These 9 crystals that contain gold are listed with their density and volume per atom, which we calculated with r2SCAN in VASP. The mean atomic mass column comes from the formula alone, not from the calculations.

```json
[
  {"crystal": "Li3Au", "structure": "Fm-3m", "density (g/cm³)": 6.0, "volume per atom (Å³)": 15.09, "mean atomic mass (u)": 54.4},
  {"crystal": "In2CuAuTe2Se2", "structure": "C2", "density (g/cm³)": 6.5, "volume per atom (Å³)": 28.86, "mean atomic mass (u)": 112.9},
  {"crystal": "Mg2AgAu", "structure": "Heusler", "density (g/cm³)": 8.4, "volume per atom (Å³)": 17.55, "mean atomic mass (u)": 88.4},
  {"crystal": "ZnAu2O4", "structure": "I4_1/a", "density (g/cm³)": 10.3, "volume per atom (Å³)": 12.00, "mean atomic mass (u)": 74.8},
  {"crystal": "Cu7Au", "structure": "P-6m2", "density (g/cm³)": 10.8, "volume per atom (Å³)": 12.35, "mean atomic mass (u)": 80.2},
  {"crystal": "AuSn", "structure": "rock salt", "density (g/cm³)": 11.4, "volume per atom (Å³)": 23.09, "mean atomic mass (u)": 157.8},
  {"crystal": "InAgAu2", "structure": "Amm2", "density (g/cm³)": 13.9, "volume per atom (Å³)": 18.42, "mean atomic mass (u)": 154.2},
  {"crystal": "CuAu", "structure": "CsCl type", "density (g/cm³)": 14.9, "volume per atom (Å³)": 14.52, "mean atomic mass (u)": 130.3},
  {"crystal": "Au8S", "structure": "F-43m", "density (g/cm³)": 15.0, "volume per atom (Å³)": 19.80, "mean atomic mass (u)": 178.6}
]
```

As the volume per atom goes up, the mean atomic mass mostly goes up with it. Take Li3Au and Cu7Au: the volume per atom is larger for Li3Au (15.09 Å³ against 12.35 Å³), but the mean atomic mass is lower (54.4 u against 80.2 u). The largest volume per atom belongs to In2CuAuTe2Se2, at 28.86 Å³, and the smallest volume per atom to ZnAu2O4, at 12.00 Å³.